**Films with (111) faces and their calculated net spin moment per atom and work function**

The entries in the table are the net spin moment per atom and work function of 7 films with (111) faces, computed with r2SCAN in VASP 6.6.1. The geometries entering these calculations come from an earlier relaxation with PBEsol.

| crystal | crystal structure | film | net moment per atom (μB) | work function (eV) |
|---|---|---|---|---|
| TaMnPt6(111) | – | 9 Å, Ta at the surface | 0.607 | 5.548 |
| FePt3(111) | Cu3Au type | 4.5 Å | 1.147 | 5.358 |
| MnPt3(111) | Cu3Au type | 8.9 Å | 1.188 | 5.147 |
| Co3Pt(111) | Cu3Au type | 8.3 Å | 1.509 | 5.016 |
| FePd3(111) | Cu3Au type | 11.0 Å | 1.129 | 4.953 |
| Ni(111) | fcc | 12.0 Å | 0.760 | 4.898 |
| CrAu3(111) | Cu3Au type | 7.0 Å | 1.137 | 4.837 |

The largest work function in the table belongs to TaMnPt6(111) (5.548 eV), the smallest to CrAu3(111) (4.837 eV). For these crystals, the work function and the net spin moment per atom appear to be unrelated. The mean work function is 5.267 eV for the 4 crystals that contain platinum and 4.896 eV for all other crystals in the table.